**Calculated elastic constant C12, shear modulus, elastic constant C11 and elastic constant C33 for crystals of four elements**

Below you'll find elastic constant C12, shear modulus, elastic constant C11 and elastic constant C33 for 15 crystals of four elements. These are calculated values (EAM, run in LAMMPS 22 Jul 2025).

| crystal | structure | C12 (GPa) | shear modulus (GPa) | C11 (GPa) | C33 (GPa) |
|---|---|---|---|---|---|
| Fe2Co3Cu2Pt7 | P4mm | 149 | 59.83 | 318.6 | 237.4 |
| CoNi4Pd2Pt | P4mm | 163 | 60.43 | 239.9 | 219.0 |
| Fe3CoNiPt | P3m1 | 157 | 75.20 | 353.4 | 358.1 |
| TiFeNi3Pt3 | P-4m2 | 163 | 52.87 | 255.2 | 200.4 |
| Co2NiCu4Pt | P4mm | 67 | 54.84 | 224.3 | 174.7 |
| FeCo3Ni3Pt | P4mm | 153 | 60.53 | 228.0 | 198.8 |
| CoNi3Cu8Ag4 | P3m1 | 107 | 30.17 | 153.3 | 225.3 |
| Fe2Co3Ni2Pt7 | P4mm | 156 | 60.47 | 325.1 | 239.9 |
| Zr3Al3NiCu2 | P-62m | 101 | 31.28 | 149.3 | 145.6 |
| Al6NiCuPt2 | P3m1 | 99 | 11.68 | 105.7 | 139.4 |
| FeCo2Ni4Pd | P-4m2 | 136 | 61.84 | 205.7 | 196.6 |
| Fe2Co2NiPd | P3m1 | 115 | 51.58 | 248.3 | 282.2 |
| FeCo3Ni3Pd | P-4m2 | 138 | 58.75 | 201.6 | 193.4 |
| Co3Pd3PtW | P-4m2 | 220 | 47.89 | 238.8 | 270.8 |
| CoNiCu3Pt | P3m1 | 117 | 52.13 | 241.7 | 258.6 |

Fe3CoNiPt has the highest elastic constant C33 in the table (358.1 GPa), and Al6NiCuPt2 has the lowest elastic constant C33 (139.4 GPa). Going up in elastic constant C33, the elastic constant C11 mostly goes up as well: a higher elastic constant C33 tends to come with a higher elastic constant C11. It doesn't hold for Co3Pd3PtW and TiFeNi3Pt3. With 270.8 GPa against 200.4 GPa, Co3Pd3PtW has the higher elastic constant C33 of the two, yet its elastic constant C11 (238.8 GPa) is lower than that of TiFeNi3Pt3 (255.2 GPa). For the 12 crystals that contain cobalt, the mean elastic constant C33 is 237.9 GPa. For all the others it is 161.8 GPa. Whether each of these crystals can actually be made isn't something these calculations reveal, and some of them exist only on paper.